For 9 crystals that contain calcium, volume per atom, formation energy and maximum atomic spin moment were computed with VASP at the PBE+U level and are collected below. No calculation enters the mean atomic mass, which is fixed by the formula. These results do not establish that every crystal listed can be made, and some are known only from calculations.

| crystal | structure | volume per atom (Å³) | formation energy (eV/atom) | mean atomic mass (u) | max. spin moment of an atom (μB) |
|---|---|---|---|---|---|
| Ca6Y2Cr4O15 | C2 | 13.67 | -2.94 | 32 | 2.92 |
| Ca3TaNiO7 | I4mm | 12.79 | -2.86 | 39 | 1.42 |
| Ca3MnNiO6 | R-3c | 11.82 | -2.60 | 30 | 3.03 |
| CaV2GeO6 | Cc | 12.59 | -2.57 | 31 | 1.96 |
| Ca2CrCdO5 | Cc | 14.76 | -2.36 | 36 | 2.12 |
| Ca3Mn4BiO12 | Pm | 11.26 | -2.35 | 37 | 3.48 |
| CaNiC2O6 | R-3 | 10.86 | -2.18 | 22 | 1.81 |
| Ca4Co6O13 | Fmm2 | 16.11 | -1.94 | 31 | 2.96 |
| CaNi4O7 | C2/c | 13.16 | -1.20 | 32 | 2.00 |

Within this table, volume per atom gives little indication of maximum atomic spin moment. Across the set, maximum atomic spin moment spans 1.42 μB (Ca3TaNiO7) to 3.48 μB (Ca3Mn4BiO12).